## Maximum atomic spin moments across crystals that contain manganese

For 9 crystals that contain manganese I calculated the maximum atomic spin moments with r2SCAN+rVV10, using VASP. The results are in the table below. Structure relaxation was done earlier with LDA, and I kept those structures here. Mean atomic masses are not from the calculations but from the formulas.

| crystal | max. spin moment of an atom (μB) | mean atomic mass (u) |
|---|---|---|
| MgMn2Se4 (spinel) | 3.791 | 64.30 |
| MnFeCo3Pd3 (Pmmm) | 3.511 | 75.86 |
| Mn2CoIrSi2 (Pmc2_1) | 3.422 | 69.53 |
| MnFeCo3Pt3 (Pmmm) | 3.398 | 109.10 |
| Mn4Co3IrSi4 (Pm) | 3.275 | 58.43 |
| MnCoSi (Pnma) | 3.103 | 47.32 |
| Mn3ZnN (Pm-3m) | 2.900 | 48.84 |
| Mn6ZnGaN2 (Fm-3m) | 2.850 | 49.27 |
| Ca2TiMnO6 (P4/mmm) | 2.655 | 27.90 |

The largest maximum atomic spin moment in the table belongs to MgMn2Se4 (3.791 μB), the smallest to Ca2TiMnO6 (2.655 μB). Sorting by maximum atomic spin moment puts the crystals roughly, but not exactly, in order of rising mean atomic mass. One case against the trend: for MgMn2Se4 the maximum atomic spin moment is 3.791 μB and the mean atomic mass is 64.30 u, for MnFeCo3Pt3 the maximum atomic spin moment is 3.398 μB and the mean atomic mass is 109.10 u. The larger maximum atomic spin moment here comes with the lower mean atomic mass.

Whether these crystals can all be made is outside what the calculations show, and a few of them exist only on paper.